Crystals of three elements: density and mean nearest-neighbour distance

For 11 crystals of three elements the calculated density and mean nearest-neighbour distance are given below. The calculations used r2SCAN+SOC and were run in the unnamed plane-wave code. The mean atomic mass is fixed by the formula and is not an output of the calculations.

| crystal | structure | mean atomic mass (u) | density (g/cm³) | mean nearest-neighbour distance (Å) |
|---|---|---|---|---|
| CuAuSn | R-3m | 126.4 | 11.0 | 2.595 |
| Sn6Te5Se | C2/m | 119.1 | 6.3 | 3.102 |
| ZnSnSb2 | P-4m2 | 106.9 | 5.6 | 2.691 |
| InCuSn | R-3m | 99.0 | 7.7 | 2.729 |
| CaLiPb | P-6m2 | 84.7 | 5.5 | 2.993 |
| HfZn3Ga3 | R-3m | 83.4 | 7.8 | 2.750 |
| Ru2SiGe | P2_1 | 75.7 | 9.2 | 2.410 |
| Cd3HgO4 | Pm-3m | 75.2 | 9.4 | 2.373 |
| Zr4SiGe7 | Cm | 75.1 | 6.9 | 2.667 |
| HfNbN2 | Pmm2 | 74.9 | 11.0 | 2.249 |
| HfTi2N3 | P2_1/m | 52.7 | 8.5 | 2.128 |

The largest mean nearest-neighbour distance in the table belongs to Sn6Te5Se (3.102 Å), the smallest to HfTi2N3 (2.128 Å). Broadly, a higher density comes with a smaller mean nearest-neighbour distance in this table, although the pattern is not strict. The tendency does not hold for CuAuSn and HfTi2N3. Although CuAuSn has the higher density, 11.0 g/cm³ compared with 8.5 g/cm³, its mean nearest-neighbour distance of 2.595 Å is larger than the 2.128 Å of HfTi2N3.